Table of mean nearest-neighbour distance, density of states near the Fermi level and surface energy for films that contain phosphorus

Below, the mean nearest-neighbour distance, density of states near the Fermi level and surface energy are listed for 8 films that contain phosphorus. These values were obtained from calculations with PBEsol in the unnamed plane-wave code.

```
crystal           crystal structure    film  mean nearest-neighbour distance (Å)  DOS within 0.2 eV of the Fermi level (states/eV per atom)  surface energy (J/m²)
MgCu4P2(001)               P4_2/mnm   7.4 Å                                 2.30                                                       0.36                    1.1
Hf4BiAsP2(11-20)              P-6m2   9.3 Å                                 2.55                                                       0.47                    1.8
NbPSe(001)                     Immm  18.6 Å                                 2.51                                                       0.51                    1.2
InP(001)                  rock salt  16.4 Å                                 2.70                                                       0.58                    0.5
GaNi7P2(100)                 I4/mmm   5.4 Å                                 2.24                                                       0.62                    2.0
TaWMoP3(11-20)                 P3m1   9.7 Å                                 2.42                                                       0.67                    2.7
Hf3P2(010)                     Pnma   3.6 Å                                 2.53                                                       0.95                    2.2
LuNi4P2(001)               P4_2/mnm   5.3 Å                                 2.28                                                       0.96                    2.2
```

Where the surface energy is higher, the density of states near the Fermi level is mostly higher too. This does not hold for Hf4BiAsP2(11-20) and InP(001). The surface energy of Hf4BiAsP2(11-20) is higher (1.8 J/m² against 0.5 J/m²), but its density of states near the Fermi level is lower, at 0.47 states/eV per atom against 0.58 states/eV per atom. The density of states near the Fermi level is highest for LuNi4P2(001) (0.96 states/eV per atom) and lowest for MgCu4P2(001) (0.36 states/eV per atom).